### Results for crystals that contain tellurium: band gaps

Calculations with PBEsol in CP2K 2026.2 gave the band gaps shown below for 9 crystals that contain tellurium. Before these calculations, all structures had been relaxed with r2SCAN. The mean atomic mass is given for reference. It comes from the formula, not from the calculations.

```
crystal            band gap (eV)  mean atomic mass (u)
Cd4Te2SeS (Pm)               0.0                   102
K2Ga2TeSO2 (Pmm2)            0.0                    51
K3NaTe2O8 (P-3m1)            2.8                    37
GePb4Te5 (R-3m)              0.6                   154
Pt4GeTe5 (R-3m)              0.0                   149
Hf5Te4 (I4/m)                0.0                   156
Sr2CuTeO6 (I4/m)             0.8                    46
CaTeO4 (Cmcm)                2.5                    39
Na2TeO3 (P-3)                3.1                    37
```

For the 5 crystals that contain oxygen, the mean band gap is 1.8 eV, compared with 0.1 eV for the others. Sorting by band gap shows a tendency: a larger band gap is usually paired with a lower mean atomic mass. Compare GePb4Te5 and K2Ga2TeSO2. The band gap is 0.6 eV for GePb4Te5 and 0.0 eV for K2Ga2TeSO2, and the mean atomic mass is 154 u for GePb4Te5 and 51 u for K2Ga2TeSO2. The crystal with the larger band gap thus has the higher mean atomic mass, against the tendency.